Density, net spin moment per atom and formation energy of crystals that contain tellurium

Below you will find 7 crystals that contain tellurium with their density, net spin moment per atom and formation energy, all of them computed with PBE in Quantum ESPRESSO 7.5.

\begin{tabular}{lrrrr}
\hline
crystal & structure & density (g/cm³) & net moment per atom (μB) & formation energy (eV/atom) \\
\hline
MnCdTe2 & I-42d & 5.23 & 0.00 & -0.304 \\
Mn2TeS & C2/m & 5.54 & 0.00 & -0.291 \\
MnZnTe2 & P-3m1 & 6.41 & 1.20 & -0.115 \\
MnTe2 & Pa-3 & 6.84 & 1.08 & -0.123 \\
Mn2Hg2Te3Se & P3m1 & 6.95 & 0.74 & -0.199 \\
MnCuTe2 & P-3m1 & 7.02 & 1.01 & -0.069 \\
MnCoTeSe & P3m1 & 7.06 & 1.35 & -0.094 \\
\hline
\end{tabular}

As a rule, a larger net spin moment per atom goes with a higher formation energy in this table, with some exceptions. MnZnTe2 and MnCuTe2 go against this. The net spin moment per atom of MnZnTe2 is larger (1.20 μB against 1.01 μB), but its formation energy is lower than that of MnCuTe2 (-0.115 eV/atom against -0.069 eV/atom).